A table of in-plane Young's modulus and mean nearest-neighbour distance for single layers

Each row of the table below is one of 7 single layers. The columns give the in-plane Young's modulus and mean nearest-neighbour distance, which we calculated with MACE-MPA-0+D3(BJ) in MACE 0.3.16.

| crystal | in-plane Young's modulus (N/m) | mean nearest-neighbour distance (Å) |
|---|---|---|
| B6PN5 | 121 | 1.4663 |
| B2PN | 83 | 1.5406 |
| B6P5N | 100 | 1.7054 |
| InS | 60 | 2.5371 |
| GaTe | 53 | 2.5594 |
| Bi2S3 | 57 | 2.7858 |
| ScBiSb2Te6 | 50 | 2.9455 |

As a rule, a larger mean nearest-neighbour distance went along with a lower in-plane Young's modulus in this table. The rule was a tendency, and it had exceptions. The trend breaks for B6P5N and B2PN. Although the mean nearest-neighbour distance of B6P5N is larger (1.7054 Å, compared with 1.5406 Å for B2PN), the in-plane Young's modulus of B6P5N is higher (100 N/m, compared with 83 N/m).